Table of longitudinal speed of sound, Poisson's ratio, maximum zone-centre phonon frequency without LO shift and shear modulus for crystals that contain iron

This report covers 10 crystals that contain iron. For each of them I calculated the longitudinal speed of sound, Poisson's ratio, maximum zone-centre phonon frequency without LO shift and shear modulus with MACE-MPA-0 in MACE, and the table gives the values.

```
crystal,structure,longitudinal speed of sound (km/s),Poisson's ratio,"max. phonon at Γ, no LO shift (cm⁻¹)",shear modulus (GPa)
FeNi2Ir3Si3,P3m1,4.806,0.410,378,38.7
Fe2Ni3Pt3,C2/m,4.731,0.339,266,74.5
MnFe2Pd,P-6m2,4.617,0.335,216,48.0
FeNi8Pt7,Fmmm,4.766,0.328,241,86.3
AlFe2Cu,Pmmm,5.640,0.322,325,57.6
SrHfFe2O6,R3,5.765,0.321,617,56.1
Fe3Co2Cu7,P-4m2,5.176,0.318,246,60.4
NbFeO4,Cmmm,7.816,0.310,741,85.9
FeNiPdIr,Pmmm,5.149,0.300,217,96.9
Al2Fe6C,P4/mmm,6.938,0.299,599,92.8
```

Among these results, MnFe2Pd has the lowest maximum zone-centre phonon frequency without LO shift (216 cm⁻¹) and NbFeO4 the highest maximum zone-centre phonon frequency without LO shift (741 cm⁻¹). On the whole, a higher longitudinal speed of sound is mostly found in the crystals whose maximum zone-centre phonon frequency without LO shift is higher.

The trend does not hold for Fe2Ni3Pt3 and FeNiPdIr. Although the maximum zone-centre phonon frequency without LO shift of Fe2Ni3Pt3 is higher (266 cm⁻¹ compared with 217 cm⁻¹), its longitudinal speed of sound of 4.731 km/s is lower than the 5.149 km/s of FeNiPdIr. The 4 crystals that contain nickel have a mean maximum zone-centre phonon frequency without LO shift of 276 cm⁻¹, while the others average 457 cm⁻¹.